Maximum atomic spin moment, density of states near the Fermi level and work function of films that contain chromium

Here we look at 9 films that contain chromium. The table shows their maximum atomic spin moment, density of states near the Fermi level and work function. We calculated these values with r2SCAN, using VASP 6.6.1. Before these calculations, the structures were relaxed. The method used for that step was PBE.

| crystal | crystal structure | film | max. spin moment of an atom (μB) | DOS within 0.2 eV of the Fermi level (states/eV per atom) | work function (eV) |
|---|---|---|---|---|---|
| Mn3Cr2Al5Ge5(100) | – | 10 Å, Cr at the surface | 3.29 | 0.520 | 4.6 |
| Cr2SbAs(010) | – | 7 Å, Sb at the surface | 3.50 | 0.489 | 5.0 |
| Sr2CrO4(001) | I4/mmm | 12.7 Å | 2.00 | 0.470 | 3.2 |
| Ti2CrN3(10-10) | P-3m1 | 5.2 Å | 1.71 | 0.420 | 3.7 |
| Cr2AsP(010) | – | 7 Å, P at the surface | 3.33 | 0.382 | 4.8 |
| CrAs(010) | – | 7 Å, As at the surface | 3.38 | 0.375 | 5.0 |
| CrAu4(110) | I4/m | 13.9 Å | 3.94 | 0.361 | 4.9 |
| ZrTiCrN3(010) | Imm2 | 8.8 Å | 3.21 | 0.279 | 2.9 |
| TiCrN2(110) | P4/mmm | 6.3 Å | 3.12 | 0.161 | 3.3 |

There is a tendency in the table. Crystals with a larger work function generally show a larger maximum atomic spin moment. It holds for most crystals, but not necessarily for all. Be careful with this trend. For Ti2CrN3(10-10), the work function is 3.7 eV and the maximum atomic spin moment is 1.71 μB. For ZrTiCrN3(010), the work function is 2.9 eV and the maximum atomic spin moment is 3.21 μB. Here the larger work function comes with a maximum atomic spin moment that is smaller. The maximum atomic spin moment is largest for CrAu4(110). Its value is 3.94 μB. The maximum atomic spin moment is smallest for Ti2CrN3(10-10). Its value is 1.71 μB.